## Density, volume per atom and band gap of crystals that contain beryllium

Listed: density, volume per atom and band gap of 8 crystals that contain beryllium, computed with SCAN+rVV10 in VASP 6.6.1. The mean atomic mass is not a calculated result. It follows from the formula.

```
crystal  structure  density (g/cm³)  volume per atom (Å³)  mean atomic mass (u)  band gap (eV)
BeS          P-3m1              2.2                  15.7                 20.54            4.0
Be2SeS       P-4m2              3.4                  15.6                 32.26            2.9
BeSe         P-3m1              4.0                  18.5                 43.99            3.4
BeSnP2       I-42d              4.0                  19.7                 47.42            1.1
Be2TeSe      I-42d              4.8                  19.6                 56.15            2.5
HfBe2       P6/mmm              8.5                  12.8                 65.50            0.0
BeTe         P-3m1              4.8                  23.6                 68.31            2.2
BeSnAs2      I-42d              5.2                  22.0                 69.39            0.8
```

At 8.5 g/cm³, the density of HfBe2 is the highest in the table. The lowest is that of BeS, at 2.2 g/cm³. Where the mean atomic mass is higher, the density is usually higher as well. Against this trend, the density of BeTe (4.8 g/cm³) is lower than that of HfBe2 (8.5 g/cm³), even though the mean atomic mass of BeTe (68.31 u) is higher than that of HfBe2 (65.50 u). The density of BeTe is below that of HfBe2 in spite of heavier atoms. This follows from the larger volume per atom of BeTe, 23.6 Å³ against 12.8 Å³, since density equals mean atomic mass divided by volume per atom. Going down a group in the series BeS 2.2 g/cm³, BeSe 4.0 g/cm³, BeTe 4.8 g/cm³, the density goes up at every step.